## Crystals with the rock-salt structure: calculated density and lattice parameter a

Calculations with PBE+rVV10L in VASP give the density and lattice parameter a listed below for 13 crystals with the rock-salt structure. The mean atomic mass follows from the chemical formula alone and is not a result of the calculations.

```
crystal  density (g/cm³)  a (Å)  mean atomic mass (u)
MgO                3.528   4.23                  20.2
HfN               13.796   4.53                  96.2
CdO                7.915   4.76                  64.2
InP                5.784   5.51                  72.9
SnAs               6.682   5.77                  96.8
CaSe               3.799   5.93                  59.5
LaP                5.157   6.03                  84.9
CdTe               7.068   6.09                 120.0
PbSe               8.075   6.17                 143.1
CaTe               4.341   6.35                  83.8
PbTe               8.046   6.51                 167.4
SrTe               4.799   6.68                 107.6
BaTe               5.050   7.04                 132.5
```

Of all crystals listed, BaTe has the largest lattice parameter a (7.04 Å), while MgO has the smallest (4.23 Å). As a general tendency, the mean atomic mass is higher where the lattice parameter a is larger.

One exception concerns CaSe and HfN. The lattice parameter a is larger for CaSe (5.93 Å) than for HfN (4.53 Å), while the mean atomic mass of CaSe, at 59.5 u, is lower than that of HfN, at 96.2 u. The series CaTe 6.35 Å, SrTe 6.68 Å, BaTe 7.04 Å exchanges one element for the next heavier member of its group. At each step, the lattice parameter a becomes larger. Averaged over the 5 crystals that contain tellurium, the lattice parameter a is 6.53 Å. For the remaining crystals the mean is 5.37 Å.